For 14 crystals that contain oxygen, the band gap and effective electron mass were calculated with optB86b-vdW, using VASP. The results are gathered in the table below. Before these calculations, the structures had been relaxed with another method, PBE. The mean atomic mass follows from the formula alone, so it is not among the calculated results.

```
crystal,structure,mean atomic mass (u),band gap (eV),electron mass (mₑ)
AlInCdO4,Imma,45.5,1.42,0.2
InCu7O4,C2/m,52.0,0.55,0.2
Mg2HfTiO6,P4/mmm,37.1,0.69,0.3
SnS2O6,Pa-3,31.0,2.06,0.4
PbSbAsO6,P312,55.5,1.97,0.4
PbSbPO6,P312,50.7,2.50,0.4
Na2TaNbO6,P4/m,41.6,1.94,0.4
TaSbO4,Cmmm,61.1,0.97,0.5
ZrHf2Si4SnO16,Immm,39.0,2.16,0.6
Ta2O5,C2/m,63.1,3.16,0.8
NaO,Immm,19.5,1.87,0.8
Zr3HfO8,Pmmm,48.3,3.36,0.9
Zr2HfO6,P-3m1,50.8,3.42,0.9
NaNbO3,R3c,32.8,2.85,1.0
```

Crystals with a larger band gap tend to have a larger effective electron mass as well. We should not read too much into this tendency. For PbSbPO6 the band gap is 2.50 eV and for NaO it is 1.87 eV, so PbSbPO6 has the larger band gap. Its effective electron mass, however, is smaller, at 0.4 mₑ against 0.8 mₑ. The band gap ranges from 0.55 eV for InCu7O4 to 3.42 eV for Zr2HfO6.